Listed below are 9 point defects in crystals that contain silicon with their maximum gap near the Fermi level and distance to the site's neighbours, as obtained from r2SCAN calculations in VASP 6.6.1.

| crystal | crystal structure | defect | max. gap near the Fermi level (eV) | mean distance to neighbours (Å) |
|---|---|---|---|---|
| SiO2 | I-42d | H-doped, cell of 24 atoms | 3.536 | 1.76 |
| Mg3ZnSi4N8 | P1 | 6.25% O | 2.784 | 1.73 |
| SiC | P6_3mc | P-doped, cell of 32 atoms | 1.149 | 2.17 |
| TiSiC2 | P3m1 | Al-doped, cell of 48 atoms | 0.569 | 2.03 |
| SiGe2 | Pm | As-doped, cell of 24 atoms | 0.500 | 2.46 |
| Si4Ge3 | Cm | 12.5% P | 0.493 | 2.37 |
| Mg2Si | antifluorite | Al-doped, cell of 48 atoms | 0.412 | 2.63 |
| Si3Ge4Sn | Pmm2 | 6.25% As | 0.291 | 2.55 |
| Si5Sn | P3m1 | 5% Ga | 0.228 | 2.42 |

At the upper end of the range of distance to the site's neighbours lies Al-doped Mg2Si with 2.63 Å. At the lower end lies Mg3ZnSi4N8 with 6.25% O with 1.73 Å. For most crystals in the table, a larger distance to the site's neighbours is accompanied by a smaller maximum gap near the Fermi level. Against this tendency, the maximum gap near the Fermi level of Al-doped Mg2Si (0.412 eV) is larger than that of Si5Sn with 5% Ga (0.228 eV), even though the distance to the site's neighbours of Al-doped Mg2Si (2.63 Å) is larger than that of Si5Sn with 5% Ga (2.42 Å). Of the crystals listed, 3 contain germanium. Their mean distance to the site's neighbours is 2.46 Å, against 2.12 Å for the remaining entries.